Crystals of two elements: volume per atom and density

The table lists the volume per atom and density of 9 crystals of two elements, calculated with PBEsol+SOC in VASP.

```json
[
  {"crystal": "TiPt3 (Cu3Au type)", "volume per atom (Å³)": 14.80, "density (g/cm³)": 17.76},
  {"crystal": "TiOs (CsCl type)", "volume per atom (Å³)": 14.39, "density (g/cm³)": 13.74},
  {"crystal": "TiRh (P4/mmm)", "volume per atom (Å³)": 14.44, "density (g/cm³)": 8.67},
  {"crystal": "YCu (CsCl type)", "volume per atom (Å³)": 20.17, "density (g/cm³)": 6.28},
  {"crystal": "CdS (rock salt)", "volume per atom (Å³)": 19.77, "density (g/cm³)": 6.07},
  {"crystal": "AgI (wurtzite)", "volume per atom (Å³)": 33.54, "density (g/cm³)": 5.81},
  {"crystal": "BaF2 (fluorite)", "volume per atom (Å³)": 19.63, "density (g/cm³)": 4.94},
  {"crystal": "InP (zinc blende)", "volume per atom (Å³)": 25.39, "density (g/cm³)": 4.77},
  {"crystal": "SrCl2 (fluorite)", "volume per atom (Å³)": 27.50, "density (g/cm³)": 3.19}
]
```

Crystals with a larger volume per atom tend to have a lower density. YCu deviates from this trend: its volume per atom (20.17 Å³) exceeds that of BaF2 (19.63 Å³), yet its density (6.28 g/cm³) is higher than that of BaF2 (4.94 g/cm³). Although YCu has the larger volume per atom, it is denser than BaF2 because its atoms are heavier on average (76.23 u against 58.44 u). Density being the mean atomic mass over the volume per atom, the mass difference outweighs the volume difference. Among the listed crystals, density is highest for TiPt3 (17.76 g/cm³) and lowest for SrCl2 (3.19 g/cm³).